Electronic permittivity, effective electron mass, Debye temperature and shear modulus of crystals of space group Pm-3m that contain bromine from calculation

Calculations with PBEsol in VASP 6.6.1 supply the electronic permittivity, effective electron mass, Debye temperature and shear modulus of 7 crystals of space group Pm-3m that contain bromine, and the table collects the results.

\begin{tabular}{lrrrr}
\hline
crystal & electronic relative permittivity & electron mass (mₑ) & elastic Debye temperature (K) & shear modulus (GPa) \\
\hline
Li4Br3Cl & 3.44 & 0.37 & 303 & 20 \\
LiAg3Br4 & 5.77 & 0.20 & 167 & 12 \\
Na4IBr3 & 3.07 & 0.30 & 199 & 11 \\
RbAg3Br4 & 5.33 & 0.20 & 150 & 10 \\
K3AgBr4 & 3.46 & 0.29 & 167 & 9 \\
K4HBr3 & 2.66 & 0.78 & 190 & 8 \\
CsK3Br4 & 2.61 & 0.38 & 149 & 7 \\
\hline
\end{tabular}

Although K4HBr3 and CsK3Br4 hardly differ in electronic permittivity (2.66 and 2.61), they are clearly apart in effective electron mass, the values being 0.78 mₑ for K4HBr3 and 0.38 mₑ for CsK3Br4. A general trend links the two properties, in that a higher electronic permittivity usually comes with a smaller effective electron mass. Li4Br3Cl and Na4IBr3 run against this tendency. Li4Br3Cl has the higher electronic permittivity (3.44 against 3.07), while its effective electron mass of 0.37 mₑ is larger than the 0.30 mₑ of Na4IBr3.